This table collects rev-vdW-DF2 results for the mean nearest-neighbour distance, density of states near the Fermi level and density of 16 crystals of space group P3m1. I performed the calculations with VASP 6.6.1. The mean atomic mass is taken from the formula of each crystal and does not come from the computations.

| crystal | mean nearest-neighbour distance (Å) | DOS within 0.2 eV of the Fermi level (states/eV per atom) | density (g/cm³) | mean atomic mass (u) |
|---|---|---|---|---|
| Al2CuGeS5 | 2.4178 | 0.353 | 3.68 | 38.94 |
| ZrSi4Ge2C3 | 2.1073 | 0.287 | 4.46 | 38.49 |
| Al2In2AsN3 | 2.0951 | 0.100 | 5.20 | 50.07 |
| Sn2TeSe2S | 2.7875 | 0.478 | 5.76 | 92.50 |
| Ge2Sn3C | 2.3789 | 0.294 | 6.06 | 85.57 |
| CuGeSb2Se5 | 2.7397 | 0.451 | 6.11 | 86.06 |
| TiSnTe4 | 2.8753 | 0.599 | 6.28 | 112.83 |
| CoNiAsI | 2.3331 | 0.866 | 6.52 | 79.86 |
| TiWSe3S | 2.5097 | 0.336 | 6.76 | 83.45 |
| CoNiSbI | 2.5352 | 0.818 | 6.78 | 91.57 |
| Hf2TeSeS2 | 2.6354 | 0.350 | 7.10 | 104.61 |
| Hf2TiTe2Se4 | 2.7085 | 0.349 | 7.16 | 108.44 |
| Hf2SnTe2Se4 | 2.7666 | 0.156 | 7.17 | 116.31 |
| HfMoTeSe3 | 2.6462 | 0.371 | 7.54 | 106.49 |
| TaSiC2 | 1.9669 | 0.288 | 7.85 | 58.26 |
| GePbTeC | 2.3000 | 0.241 | 8.03 | 104.86 |

I find the largest mean nearest-neighbour distance for TiSnTe4 and the smallest for TaSiC2, at 2.8753 Å and 1.9669 Å respectively. Crystals with a higher mean atomic mass tend to have a larger mean nearest-neighbour distance as well. Compare GePbTeC and CuGeSb2Se5. The mean atomic mass of GePbTeC is higher (104.86 u against 86.06 u), but its mean nearest-neighbour distance is smaller (2.3000 Å against 2.7397 Å), contrary to the tendency.